Distance to the site's neighbours and change in volume per atom of point defects in crystals that contain strontium

Using UPET, I obtained the distance to the site's neighbours and change in volume per atom of 14 point defects in crystals that contain strontium at the PET-OMat-S level. These calculated values are listed in the table.

```
crystal,crystal structure,defect,mean distance to neighbours (Å),change in volume (%)
SrLi2HfGe2,P-62m,"Bi-doped, cell of 36 atoms",2.768,1.7
BaSrScTaO6,F-43m,"Pb-doped, cell of 40 atoms",2.179,2.2
SrSiO3,C2/c,"Ga-doped, cell of 30 atoms",1.862,2.0
SrO,rock salt,"Cd-doped, cell of 32 atoms",2.563,-1.4
SrAl2,cubic Laves,12.5% Ba,3.514,1.3
SrCu2O3,Cmmm,"Au-doped, cell of 36 atoms",2.060,1.5
BaSrTi2O6,Cm,8.33% N,2.041,0.7
Sr2HfRuO6,I4/m,16.7% Cl,2.668,17.9
SrFeO2,P4/mmm,6.25% P,2.254,4.8
Sr2MnFeO6,Fm-3m,"Cu-doped, cell of 40 atoms",1.949,-0.1
Sr4Ti3O10,I4/mmm,10% N,1.981,1.0
SrMg2N2,P-3m1,5.56% Sb,2.297,1.9
SrSnN2,P4/nmm,"Bi-doped, cell of 32 atoms",2.280,1.8
SrPd2As2,P4/mmm,12.5% In,2.762,3.4
```

I find the largest change in volume per atom for Sr2HfRuO6 with 16.7% Cl (17.9 %) and the smallest change in volume per atom for Cd-doped SrO (-1.4 %). The distance to the site's neighbours and the change in volume per atom show no consistent relation across these crystals.